**Calculated density and volume per atom for elemental crystals**

This table holds calculated density and volume per atom for 10 elemental crystals. The calculations used RPBE and were run in ABACUS 3.10.1.

| crystal | density (g/cm³) | volume per atom (Å³) |
|---|---|---|
| Na (bcc) | 1.0 | 39.3 |
| Si (diamond) | 2.3 | 20.6 |
| Al (fcc) | 2.7 | 16.8 |
| Sc (hcp) | 2.9 | 25.5 |
| C (diamond) | 3.5 | 5.7 |
| Ge (I4_1/amd) | 6.0 | 19.9 |
| Ni (hcp) | 8.5 | 11.5 |
| W (bcc) | 18.7 | 16.3 |
| Pt (fcc) | 20.4 | 15.9 |
| Ir (fcc) | 21.8 | 14.7 |

The density and the volume per atom tend to move in opposite directions in this set. An exception to this is W. Its density (18.7 g/cm³) is higher than that of C (3.5 g/cm³), yet its volume per atom (16.3 Å³) is larger than the 5.7 Å³ of C. Heavier atoms make W the denser crystal. With 183.8 u on average against 12.0 u for C, the mass outweighs the larger volume per atom of W, since density is mean atomic mass divided by volume per atom. The density is highest for Ir (21.8 g/cm³) and lowest for Na (1.0 g/cm³).